Calculated formation energy, maximum zone-centre phonon frequency without LO shift, bulk modulus and band gap for crystals that contain phosphorus

For 12 crystals that contain phosphorus, formation energy, maximum zone-centre phonon frequency without LO shift, bulk modulus and band gap were calculated with PBE+D3 in CP2K 2026.2, and the table gives the results.

<table>
<tr><th>crystal</th><th>formation energy (eV/atom)</th><th>max. phonon at Γ, no LO shift (cm⁻¹)</th><th>bulk modulus (GPa)</th><th>band gap (eV)</th></tr>
<tr><td>Bi4PBrO4 (C2/m)</td><td>-0.7717</td><td>467</td><td>50.95</td><td>0.26</td></tr>
<tr><td>Bi4PIO4 (C2/m)</td><td>-0.7147</td><td>457</td><td>48.38</td><td>0.27</td></tr>
<tr><td>Ba2Ag2BiP (P-6m2)</td><td>-0.6636</td><td>159</td><td>39.09</td><td>0.00</td></tr>
<tr><td>AlGa2As2P (I-4m2)</td><td>-0.4372</td><td>387</td><td>70.91</td><td>1.16</td></tr>
<tr><td>AlIn2AsP2 (P3m1)</td><td>-0.3428</td><td>420</td><td>64.38</td><td>0.49</td></tr>
<tr><td>Ga4SbAs2P (P-42m)</td><td>-0.3080</td><td>324</td><td>60.72</td><td>0.00</td></tr>
<tr><td>Ga3In2As4P (R3m)</td><td>-0.3055</td><td>346</td><td>60.23</td><td>0.00</td></tr>
<tr><td>Al2Ga3Sb3P2 (Imm2)</td><td>-0.2736</td><td>417</td><td>58.63</td><td>0.32</td></tr>
<tr><td>GaBP2 (R3m)</td><td>-0.2031</td><td>726</td><td>106.56</td><td>0.44</td></tr>
<tr><td>In2SbP (P3m1)</td><td>-0.1459</td><td>288</td><td>47.49</td><td>0.00</td></tr>
<tr><td>AlTlAsP (P3m1)</td><td>-0.1418</td><td>365</td><td>58.35</td><td>0.00</td></tr>
<tr><td>In2BP3 (I-4m2)</td><td>0.0160</td><td>604</td><td>80.03</td><td>0.29</td></tr>
</table>

A higher maximum zone-centre phonon frequency without LO shift tends to go with a larger band gap, though not without exceptions. Bi4PBrO4 and AlGa2As2P go against this tendency. The maximum zone-centre phonon frequency without LO shift of Bi4PBrO4 is 467 cm⁻¹ and that of AlGa2As2P is 387 cm⁻¹, but the band gap of Bi4PBrO4, 0.26 eV, is smaller than that of AlGa2As2P, 1.16 eV. The tendency likewise fails for In2BP3 against AlIn2AsP2: a higher maximum zone-centre phonon frequency without LO shift (604 cm⁻¹ against 420 cm⁻¹) goes with a smaller band gap (0.29 eV against 0.49 eV). The maximum zone-centre phonon frequency without LO shift is highest for GaBP2 and lowest for Ba2Ag2BiP.